# Table of electron–phonon coupling constant, transverse speed of sound and product of resistivity and mean free path for a set of crystals that contain silicon

For 13 crystals that contain silicon, the electron–phonon coupling constant, transverse speed of sound and product of resistivity and mean free path have been calculated with PBEsol, using the unnamed plane-wave code. The results are collected in the table below.

| crystal | structure | electron–phonon coupling λ | transverse speed of sound (km/s) | resistivity × mean free path (×10⁻¹⁶ Ω m²) |
|---|---|---|---|---|
| BaAuSi2Ge | I4mm | 0.38 | 2.457 | 18.992 |
| Ru3Si2 | P-3m1 | 0.84 | 2.853 | 6.072 |
| HfPdRuSi2 | I-4m2 | 0.44 | 3.021 | 12.678 |
| BaAlSi | P-6m2 | 0.78 | 3.140 | 20.261 |
| ZrTa2MoSi2 | Fmm2 | 0.33 | 3.245 | 20.824 |
| Nb2SiC | P-6m2 | 0.44 | 3.365 | 18.229 |
| ZrTaSi | Ima2 | 0.36 | 3.480 | 13.973 |
| Zr3MoSi2 | Fmm2 | 0.41 | 3.895 | 15.537 |
| VWSi2Ge2 | Amm2 | 0.19 | 4.157 | 16.713 |
| TiVSi2Ge2 | F222 | 0.21 | 4.415 | 19.216 |
| VWSi3Ge | P4mm | 0.18 | 4.484 | 20.574 |
| CoMoSi4 | P4/mmm | 0.38 | 4.722 | 19.571 |
| NbSi2 | I4/mmm | 0.31 | 4.923 | 12.859 |

The values of transverse speed of sound are bounded by those of NbSi2 and BaAuSi2Ge, at 4.923 km/s and 2.457 km/s respectively. Where the transverse speed of sound is higher, the electron–phonon coupling constant is usually smaller. BaAlSi and BaAuSi2Ge form an exception: the higher transverse speed of sound belongs to BaAlSi (3.140 km/s, compared with 2.457 km/s), whereas its electron–phonon coupling constant (0.78) is larger than that of BaAuSi2Ge (0.38). A further exception is found for Zr3MoSi2 and ZrTa2MoSi2. The transverse speed of sound of Zr3MoSi2 is higher (3.895 km/s against 3.245 km/s), yet its electron–phonon coupling constant is larger than that of ZrTa2MoSi2 (0.41 against 0.33). For the 3 entries that contain vanadium, the mean transverse speed of sound amounts to 4.352 km/s, as against 3.510 km/s for the remainder.